**Maximum shift of a host atom, outward shift of the neighbours and defect formation energy for a set of point defects in crystals that contain tin**

This data set holds 8 point defects in crystals that contain tin with their maximum shift of a host atom, outward shift of the neighbours and defect formation energy, all calculated with PET-MAD-S 1.6 using UPET 0.3.1.

```json
[
  {"crystal": "Ge3SnTe3Se", "crystal structure": "P1", "defect": "Sn-on-Ge antisite (site 1 of 3), −1% biaxial strain in the (001) plane, cell of 32 atoms", "max. shift of a host atom (Å)": 0.1, "mean outward shift of neighbours (Å)": 0.078, "defect formation energy (eV)": -0.4},
  {"crystal": "ZrSnS4", "crystal structure": "Pc", "defect": "Sn-on-Zr antisite, cell of 24 atoms", "max. shift of a host atom (Å)": 0.2, "mean outward shift of neighbours (Å)": 0.042, "defect formation energy (eV)": 4.7},
  {"crystal": "SnPbSe2", "crystal structure": "R-3m", "defect": "Pb-on-Sn antisite, cell of 28 atoms", "max. shift of a host atom (Å)": 0.0, "mean outward shift of neighbours (Å)": 0.041, "defect formation energy (eV)": -0.5},
  {"crystal": "Ge2Sn", "crystal structure": "P-3m1", "defect": "Ge-on-Sn antisite, cell of 24 atoms", "max. shift of a host atom (Å)": 0.2, "mean outward shift of neighbours (Å)": -0.123, "defect formation energy (eV)": -0.4},
  {"crystal": "CdAuSn2", "crystal structure": "P-3m1", "defect": "Au-on-Sn antisite, cell of 36 atoms", "max. shift of a host atom (Å)": 0.4, "mean outward shift of neighbours (Å)": -0.133, "defect formation energy (eV)": 0.1},
  {"crystal": "Si5Ge7Sn2", "crystal structure": "Imm2", "defect": "Si-on-Sn antisite, cell of 28 atoms", "max. shift of a host atom (Å)": 0.2, "mean outward shift of neighbours (Å)": -0.175, "defect formation energy (eV)": -0.1},
  {"crystal": "Si9GeSn2", "crystal structure": "P31m", "defect": "Si vacancy (next to 1 Ge, 1 Si and 2 Sn), cell of 35 atoms", "max. shift of a host atom (Å)": 0.4, "mean outward shift of neighbours (Å)": -0.299, "defect formation energy (eV)": 2.2},
  {"crystal": "Si5Sn", "crystal structure": "P-3m1", "defect": "Si vacancy (site 5 of 5), cell of 35 atoms", "max. shift of a host atom (Å)": 2.1, "mean outward shift of neighbours (Å)": -0.587, "defect formation energy (eV)": 1.3}
]
```

The outward shift of the neighbours ranged from -0.587 Å for the Si vacancy in Si5Sn to 0.078 Å for the Sn-on-Ge antisite in Ge3SnTe3Se. In most pairs of crystals, the one with the larger outward shift of the neighbours had the smaller maximum shift of a host atom. An example that did not follow was the Sn-on-Ge antisite in Ge3SnTe3Se against the Pb-on-Sn antisite in SnPbSe2. The outward shift of the neighbours was 0.078 Å for the Sn-on-Ge antisite in Ge3SnTe3Se and 0.041 Å for the Pb-on-Sn antisite in SnPbSe2, yet the maximum shift of a host atom of the Sn-on-Ge antisite in Ge3SnTe3Se (0.1 Å) was larger than that of the Pb-on-Sn antisite in SnPbSe2 (0.0 Å). Of the crystals in the table, 3 contain silicon. Their mean outward shift of the neighbours was -0.354 Å, against -0.019 Å for the others. Each defect was neutral, and its energy was referenced to the pure elements with which atoms were exchanged.